### Computed minimum direct gaps of selected crystals that contain mercury

For 9 crystals that contain mercury, the minimum direct gaps were calculated with GPAW 26.7.0 at the PBEsol+D3(BJ) level. The results are given in the table. All structures had been relaxed previously, using PBE+D3(BJ). Unlike the other quantities, the mean atomic mass follows from the composition alone and was not obtained from the calculations.

| crystal | structure | minimum direct gap (eV) | mean atomic mass (u) |
|---|---|---|---|
| CaHgCl4 | P-4m2 | 1.80 | 63.74 |
| Cd2Hg2I5Cl3 | Pmm2 | 1.12 | 113.90 |
| CdHgCl4 | P-4m2 | 1.85 | 75.80 |
| CdHgI2Br2 | P-4m2 | 1.19 | 121.10 |
| MgHgCl4 | P-4m2 | 2.37 | 61.12 |
| MgHgI4 | P2_1/m | 1.59 | 122.08 |
| Cd3HgBr3Cl5 | Cm | 2.34 | 79.57 |
| HgO | P3_221 | 1.29 | 108.29 |
| ZnHgCl4 | P-4m2 | 2.21 | 67.96 |

Where the minimum direct gap is larger, the mean atomic mass is mostly lower. A departure from this tendency is seen for Cd3HgBr3Cl5 and CaHgCl4. Although the minimum direct gap of Cd3HgBr3Cl5 (2.34 eV) is larger than that of CaHgCl4 (1.80 eV), its mean atomic mass is higher, at 79.57 u against 63.74 u. Among the crystals listed, the minimum direct gap is largest for MgHgCl4, at 2.37 eV, and smallest for Cd2Hg2I5Cl3, at 1.12 eV.